For 6 films with (11-20) faces, I calculated the density of states near the Fermi level and work function with vdW-DF-cx as implemented in SIESTA. The results are collected in the following table.

```
crystal         crystal structure                    film  DOS within 0.2 eV of the Fermi level (states/eV per atom)  work function (eV)
Cr2W3N5(11-20)                  –  7 Å, Cr at the surface                                                       0.41                 4.0
CuAg(11-20)                  R-3m                   4.1 Å                                                       0.28                 4.2
WN(11-20)                       –   7 Å, W at the surface                                                       0.61                 4.4
Ta2W3N5(11-20)                  –  7 Å, Ta at the surface                                                       0.49                 4.1
W3Mo2N5(11-20)                  –  7 Å, Mo at the surface                                                       0.55                 4.2
CuIr(11-20)                  R-3m                   4.0 Å                                                       1.12                 4.4
```

As a rule, though with some exceptions, I find a larger work function for crystals whose density of states near the Fermi level is higher. The tendency does not hold for Ta2W3N5(11-20) and CuAg(11-20). The density of states near the Fermi level of Ta2W3N5(11-20) is higher (0.49 states/eV per atom, against 0.28 states/eV per atom for CuAg(11-20)). Its work function is smaller (4.1 eV, against 4.2 eV).